A table of 10 crystals of space group Cm is given below, with the formation energy and mean nearest-neighbour distance of each. These quantities were computed with PET-OMat-S, and UPET 0.3.1 was used for the calculations.

\begin{tabular}{lrr}
\hline
crystal & formation energy (eV/atom) & mean nearest-neighbour distance (Å) \\
\hline
Si8SnC3 & 0.22 & 2.0533 \\
Si3Sn5 & 0.15 & 2.6598 \\
InGe2SbTe5 & -0.12 & 2.8049 \\
Ta4Co6CuRu & -0.16 & 2.5011 \\
In3SbTe5Se & -0.26 & 2.8897 \\
TaWN2 & -0.45 & 1.9896 \\
CrMo7N8 & -0.49 & 2.1270 \\
MgNiSe2 & -0.60 & 2.3976 \\
Ta2Mo2AsP3 & -0.65 & 2.5105 \\
MgCd3HgSe5 & -0.66 & 2.6519 \\
\hline
\end{tabular}

The highest formation energy in the table is found for Si8SnC3 (0.22 eV/atom), and the lowest formation energy for MgCd3HgSe5 (-0.66 eV/atom). In this table, mean nearest-neighbour distance and formation energy are not related in any clear way. When the mean formation energy is taken separately, -0.51 eV/atom is obtained for the 3 crystals that contain selenium and -0.21 eV/atom for the others. Clearly different values of formation energy are obtained for Ta4Co6CuRu (-0.16 eV/atom) and Ta2Mo2AsP3 (-0.65 eV/atom), even though their mean nearest-neighbour distance is nearly the same (2.5011 Å and 2.5105 Å).